## Defect formation energy, density of states near the Fermi level and maximum shift of a host atom of point defects in crystals that contain antimony

Calculations with PBEsol in the unnamed code gave the defect formation energy, density of states near the Fermi level and maximum shift of a host atom of 19 point defects in crystals that contain antimony. The table below shows the results.

```
crystal       crystal structure                                                                 defect  defect formation energy (eV)  DOS within 0.4 eV of the Fermi level (states/eV per atom)  max. shift of a host atom (Å)
Sr3Zn4Sb4                  Immm                             Sb vacancy (6-fold site), cell of 32 atoms                         −0.22                                                      0.304                          1.850
GeSb2Se4                   R-3m                                      Sb interstitial, cell of 29 atoms                          1.80                                                      0.424                          0.985
CuAuSb                     Pmm2                                      Sb interstitial, cell of 25 atoms                          2.57                                                      0.351                          0.679
In4SbPN2                     Cm                                            P vacancy, cell of 31 atoms                         −0.34                                                      0.167                          0.588
GaIn2Sb3                   P3m1                             In vacancy (site 1 of 2), cell of 23 atoms                          2.06                                                      0.350                          0.528
InAu3BiSb                P2_1/m                                           Bi vacancy, cell of 23 atoms                          0.53                                                      0.410                          0.367
Ta2AgSb3                  P-4m2                             Sb vacancy (8-fold site), cell of 23 atoms                          2.99                                                      0.654                          0.358
Ti3W3Sb2                    R32                                           Sb vacancy, cell of 31 atoms                          4.60                                                      0.768                          0.234
Ga6InSb5As2                 R3m            Sb-on-As antisite (next to 1 Ga and 3 In), cell of 42 atoms                          0.44                                                      0.047                          0.146
GeSb2Te4                   R-3m                   Te vacancy (next to 3 Ge and 3 Te), cell of 27 atoms                          1.00                                                      0.522                          0.146
MnCuSb                    I-4m2                                    Mn-on-Sb antisite, cell of 24 atoms                          2.07                                                      0.468                          0.122
Ga2SbAs                     R3m                      As-on-Sb antisite (site 1 of 2), cell of 32 atoms                         −0.39                                                      0.044                          0.121
In2Ni9Sb                 P4/mmm                             Ni vacancy (site 4 of 4), cell of 47 atoms                          1.03                                                      1.077                          0.116
AlB5Sb6                    P3m1                              B vacancy (site 5 of 5), cell of 47 atoms                          0.47                                                      0.159                          0.105
Ni2SbAs                   P-6m2                                           Sb vacancy, cell of 31 atoms                          2.13                                                      0.582                          0.087
ThSb2                      Cmme  Th vacancy, +1.5% biaxial strain in the (110) plane, cell of 23 atoms                          2.60                                                      0.659                          0.048
LaScSb                   I4/mmm                                           Sb vacancy, cell of 29 atoms                          4.23                                                      1.435                          0.039
Cu2Ag10Sn3Sb                 Pm                      Sb-on-Sn antisite (site 3 of 3), cell of 32 atoms                          0.26                                                      0.242                          0.037
ScPd6Sb                  P4/mmm                                           Sc vacancy, cell of 31 atoms                          4.64                                                      0.569                          0.037
```

The table shows a tendency. The higher the defect formation energy, the higher the density of states near the Fermi level, in most cases. The Sb interstitial in CuAuSb and the Ni vacancy in In2Ni9Sb are an exception. The Sb interstitial in CuAuSb has the higher defect formation energy (2.57 eV against 1.03 eV). Yet its density of states near the Fermi level is lower, at 0.351 states/eV per atom against 1.077 states/eV per atom. An additional exception involves the In vacancy in GaIn2Sb3 and the Te vacancy in GeSb2Te4. The In vacancy in GaIn2Sb3 has a higher defect formation energy, with 2.06 eV against 1.00 eV for the Te vacancy in GeSb2Te4. Its density of states near the Fermi level of 0.350 states/eV per atom is nevertheless lower than the 0.522 states/eV per atom of the Te vacancy in GeSb2Te4. The density of states near the Fermi level ranges from 0.044 states/eV per atom for the As-on-Sb antisite in Ga2SbAs to 1.435 states/eV per atom for the Sb vacancy in LaScSb. The mean density of states near the Fermi level is 0.147 states/eV per atom for the 3 crystals that contain gallium. It is 0.549 states/eV per atom for the rest.

All defects here are neutral, and their energies refer to atoms exchanged with the pure elements.